**Calculated maximum atomic spin moment and maximum gap near the Fermi level of point defects in crystals that contain nitrogen**

All maximum atomic spin moment and maximum gap near the Fermi level values for the 8 point defects in crystals that contain nitrogen below were calculated in GPAW at the r2SCAN level. The calculations start from structures that had already been relaxed with PBEsol.

| crystal | crystal structure | defect | max. spin moment of an atom (μB) | max. gap near the Fermi level (eV) |
|---|---|---|---|---|
| Hf3N4 | Fd-3m | far pair of Al dopants, cell of 28 atoms | 0.1 | 1.5 |
| LaBN2 | P-1 | B interstitial, cell of 25 atoms | 0.1 | 0.6 |
| GaAlN2 | C222 | Hg-doped, −1.5% biaxial strain in the (110) plane, cell of 32 atoms | 0.1 | 2.2 |
| GaAl3N4 | P-43m | N vacancy, cell of 31 atoms | 0.2 | 2.6 |
| AlB2N3 | P3m1 | 25% Si | 0.2 | 2.4 |
| Si3N4 | P31c | N interstitial, cell of 29 atoms | 0.2 | 2.7 |
| Si2N2O | Cmc2_1 | Cu interstitial, cell of 31 atoms | 0.2 | 1.9 |
| Ge3N4 | I-43d | Ge vacancy, cell of 27 atoms | 0.3 | 0.8 |

The maximum gap near the Fermi level is largest for the N interstitial in Si3N4, at 2.7 eV, and smallest for the B interstitial in LaBN2, at 0.6 eV. Within this set, knowing the maximum gap near the Fermi level of a crystal says little about its maximum atomic spin moment. Taken separately, the 3 crystals that contain aluminium average 2.4 eV in maximum gap near the Fermi level, and the rest average 1.5 eV.